Table of Fermi velocity and Drude plasma energy: crystals that contain palladium

The table gives Fermi velocity and Drude plasma energy for 9 crystals that contain palladium, calculated with PBE in VASP.

| crystal | structure | mean Fermi velocity (×10⁵ m/s) | Drude plasma energy (eV) |
|---|---|---|---|
| LiZnPd2 | Heusler | 10.2 | 6.107 |
| CaPd | CsCl type | 6.5 | 4.679 |
| LuPd3 | Cu3Au type | 4.1 | 4.743 |
| CoPdPt | P3m1 | 3.7 | 6.559 |
| CoPd | P4/mmm | 3.2 | 6.505 |
| Co2PdPt | Cmmm | 3.1 | 6.232 |
| Co2NiPd | P-6m2 | 3.0 | 6.012 |
| Ni2Pd | Immm | 2.3 | 6.271 |
| Ni3Pd | P-6m2 | 1.9 | 5.851 |

No clear pattern links the Fermi velocity to the Drude plasma energy among these crystals.